The table below lists the formation energy and mean nearest-neighbour distance of 15 crystals of space group P2/m, calculated with LDA in CP2K 2026.2.

| crystal | formation energy (eV/atom) | mean nearest-neighbour distance (Å) |
|---|---|---|
| Mg4ZnCdO6 | −2.3112 | 2.11 |
| Y3Sc2AlN6 | −2.0139 | 2.24 |
| YScAlN3 | −1.9007 | 2.18 |
| Y2AlGaN4 | −1.4159 | 2.19 |
| Y2AlInN4 | −1.3502 | 2.23 |
| YScIn2N4 | −1.1271 | 2.29 |
| Sc2AlIn3N6 | −0.9807 | 2.18 |
| Zr2TiSnTe8 | −0.6472 | 2.80 |
| MoSnSe4 | −0.3075 | 2.55 |
| Ga4Te3Se3 | −0.2941 | 2.58 |
| BiSbTe3 | −0.1484 | 3.03 |
| GeSn3Te8 | −0.0871 | 2.96 |
| MoSnTe4 | −0.0521 | 2.74 |
| Si3Ge | 0.0099 | 2.34 |
| GePb3 | 0.1273 | 2.96 |

The largest mean nearest-neighbour distance in the table belongs to BiSbTe3 (3.03 Å), and the smallest to Mg4ZnCdO6 (2.11 Å). Crystals with a larger mean nearest-neighbour distance tend to have a higher formation energy as well, although the trend is not strict. This does not hold for Zr2TiSnTe8 and Si3Ge. Although the mean nearest-neighbour distance of Zr2TiSnTe8 is larger (2.80 Å compared with 2.34 Å), its formation energy is lower (−0.6472 eV/atom compared with 0.0099 eV/atom).